Crystals that contain aluminium: band gaps

We calculate the band gaps of 9 crystals that contain aluminium. We use G0W0@PBE and run the calculations in VASP. The table below shows the results. The geometries are those relaxed with PBE, not with the method used for the values. No calculation gives the mean atomic mass. We take it from the formula. Keep in mind that calculations of this kind cannot tell us whether every crystal here can be made. Some are only known on paper.

```
crystal     structure  mean atomic mass (u)  band gap (eV)
AlF3        ReO3 type                    21         12.119
ScAl3N4          P3m1                    23          4.421
AlGa2InO6          R3                    38          4.031
YAl4BN6          P3m1                    24          3.813
Sc2AlIn3N6         P1                    45          2.443
Al2GaInP4       P-4m2                    45          2.237
AlBAs2          P-4m2                    47          1.298
AlInAs2          P3m1                    73          0.995
Al3InSb2P2       Pmm2                    63          0.953
```

- The table shows a trend. The mean atomic mass is usually lower in crystals whose band gap is larger.
- An exception is AlGa2InO6 against YAl4BN6: AlGa2InO6 has the larger band gap of the two (4.031 eV against 3.813 eV), yet its mean atomic mass of 38 u is higher than that of YAl4BN6 (24 u).
- Al3InSb2P2 shows the smallest band gap, 0.953 eV. AlF3 shows the largest, 12.119 eV.